For this report, 14 crystals of three elements were studied. Their mean nearest-neighbour distance and density, as calculated with PBE+D3 in CP2K 2026.2, are shown in the table. The column with the mean atomic mass follows from the formula alone and is not a calculated result.

```
crystal	structure	mean nearest-neighbour distance (Å)	density (g/cm³)	mean atomic mass (u)
Rb6BiAs	P4/mmm	3.785	3.9	99.6
LaCuSb2	P4/nmm	2.935	7.5	111.5
Sb4Te3S3	Cm	2.784	5.5	96.6
Ga6Sb5As	Cm	2.614	5.3	91.8
GaInSe3	P6_3/mmc	2.609	5.5	84.3
RbCu4S3	P4/mmm	2.466	5.0	54.5
Al2SeS	P-6m2	2.391	2.9	41.2
CuInS2	P3m1	2.346	4.7	60.6
In2PN	P-4m2	2.321	5.5	68.7
LiInO	P4/mmm	2.163	5.7	45.9
Sn3PbO8	Immm	2.108	7.2	57.6
AlClO	Pmmn	2.015	2.9	26.1
InAlN2	R3m	1.982	5.4	42.5
MgGeO3	Pnma	1.952	5.0	29.0
```

When the crystals are compared, those with a higher mean atomic mass usually also show a larger mean nearest-neighbour distance, though there may be exceptions. An exception is Sn3PbO8: its mean atomic mass is higher than that of Al2SeS (57.6 u against 41.2 u), yet its mean nearest-neighbour distance is smaller (2.108 Å against 2.391 Å). Looking at the mean nearest-neighbour distance, the two ends of the range are Rb6BiAs with 3.785 Å and MgGeO3 with 1.952 Å.